**Point defects in crystals that contain fluorine: outward shift of the neighbours, maximum shift of a host atom and gap between filled and empty levels**

The table that follows gathers 8 point defects in crystals that contain fluorine together with their outward shift of the neighbours, maximum shift of a host atom and gap between filled and empty levels. The values are not measured but calculated, with PBEsol as implemented in VASP.

| crystal | crystal structure | defect | mean outward shift of neighbours (Å) | max. shift of a host atom (Å) | gap between filled and empty levels (eV) |
|---|---|---|---|---|---|
| Cs3HF2 | Immm | Cs vacancy (site 2 of 2), cell of 29 atoms | 0.28 | 0.34 | 0.000 |
| PbF2 | Pnma | F vacancy (4-fold site), cell of 23 atoms | −0.06 | 0.15 | 0.082 |
| CaF2 | fluorite | F vacancy, cell of 23 atoms | 0.02 | 0.02 | 0.693 |
| RhF3 | R-3c | Rh vacancy, cell of 31 atoms | 0.08 | 0.13 | 0.015 |
| SrF2 | fluorite | Sr vacancy, cell of 23 atoms | 0.17 | 0.17 | 0.000 |
| LaMg2Te3F | P-6m2 | Mg vacancy, +1.6% biaxial strain in the (0001) plane, cell of 27 atoms | −0.02 | 0.20 | 0.000 |
| CrF3 | R-3c | F vacancy, cell of 31 atoms | 0.00 | 0.07 | 0.128 |
| MgF2 | P4_2/mnm | Mg vacancy, −2.4% biaxial strain in the (001) plane, cell of 23 atoms | 0.14 | 0.19 | 0.000 |

I find that maximum shift of a host atom and gap between filled and empty levels tend to move in opposite directions: where the maximum shift of a host atom is larger, the gap between filled and empty levels is usually smaller. I note an exception in the F vacancy in PbF2 and the Rh vacancy in RhF3. Although the F vacancy in PbF2 has a larger maximum shift of a host atom (0.15 Å) than the Rh vacancy in RhF3 (0.13 Å), its gap between filled and empty levels of 0.082 eV is larger than the 0.015 eV found for the Rh vacancy in RhF3.